For 10 crystals of the Cu3Au type, the density and lattice parameter a were calculated with SCAN, using GPAW 26.7.0, and are collected in the following table. Unlike the other columns, the mean atomic mass follows from the formula and not from the calculations.

<table>
<tr><th>crystal</th><th>density (g/cm³)</th><th>mean atomic mass (u)</th><th>a (Å)</th></tr>
<tr><td>YAl3</td><td>3.7</td><td>42.5</td><td>4.24</td></tr>
<tr><td>HfAl3</td><td>6.5</td><td>64.9</td><td>4.05</td></tr>
<tr><td>YGa3</td><td>6.5</td><td>74.5</td><td>4.23</td></tr>
<tr><td>YIn3</td><td>7.4</td><td>108.3</td><td>4.59</td></tr>
<tr><td>LaSn3</td><td>7.5</td><td>123.8</td><td>4.78</td></tr>
<tr><td>CaPb3</td><td>9.4</td><td>165.4</td><td>4.88</td></tr>
<tr><td>SrPb3</td><td>9.6</td><td>177.3</td><td>4.97</td></tr>
<tr><td>InAg3</td><td>10.0</td><td>109.6</td><td>4.17</td></tr>
<tr><td>LaPb3</td><td>10.6</td><td>190.1</td><td>4.92</td></tr>
<tr><td>YTl3</td><td>11.3</td><td>175.5</td><td>4.69</td></tr>
</table>

Of all crystals listed, SrPb3 has the largest lattice parameter a, at 4.97 Å, and HfAl3 the smallest, at 4.05 Å. The lattice parameter a and the mean atomic mass broadly rise together: the crystals with a larger lattice parameter a mostly have a higher mean atomic mass. Against this tendency, YAl3 has a larger lattice parameter a than InAg3 (4.24 Å against 4.17 Å) and still a lower mean atomic mass (42.5 u against 109.6 u). The 3 crystals that contain lead have a mean lattice parameter a of 4.92 Å, and the others one of 4.39 Å. When one element is exchanged for heavier members of the same group, as in YAl3 4.24 Å, YGa3 4.23 Å, YIn3 4.59 Å, YTl3 4.69 Å, the lattice parameter a does not rise or fall throughout.